# Defect formation energy and maximum gap near the Fermi level for a set of point defects in crystals that contain aluminium

The table lists 8 point defects in crystals that contain aluminium with their defect formation energy and maximum gap near the Fermi level, all calculated with r2SCAN in GPAW 26.7.0.

```
crystal,crystal structure,defect,defect formation energy (eV),max. gap near the Fermi level (eV)
Al3B5N8,Cm,"B-on-Al antisite (site 2 of 3), cell of 32 atoms",0.0,3.506
ScAl2N3,Immm,"H interstitial, cell of 31 atoms",2.8,1.942
AlInAsP,P3m1,"P-on-Al antisite, cell of 36 atoms",3.0,0.534
MgAl4CdO8,F-43m,"Mg-on-Al antisite, cell of 28 atoms",3.4,4.252
Al2In3As2P3,Cm,"In vacancy (site 1 of 3), cell of 29 atoms",4.4,1.272
AlP,wurtzite,"Al-on-P antisite, cell of 36 atoms",6.3,0.578
ScAl3O6,Cm,"O vacancy (next to 1 Al and 2 Sc), cell of 29 atoms",6.8,2.071
Al5InN6,R3,"Al vacancy (site 2 of 3), cell of 23 atoms",9.6,1.814
```

In this table the defect formation energy and the maximum gap near the Fermi level show no clear relation. Of the crystals in the table, the Mg-on-Al antisite in MgAl4CdO8 has the largest maximum gap near the Fermi level, 4.252 eV, and the P-on-Al antisite in AlInAsP the smallest, 0.534 eV. Each defect is neutral, and its energy assumes that atoms are exchanged with the pure elements.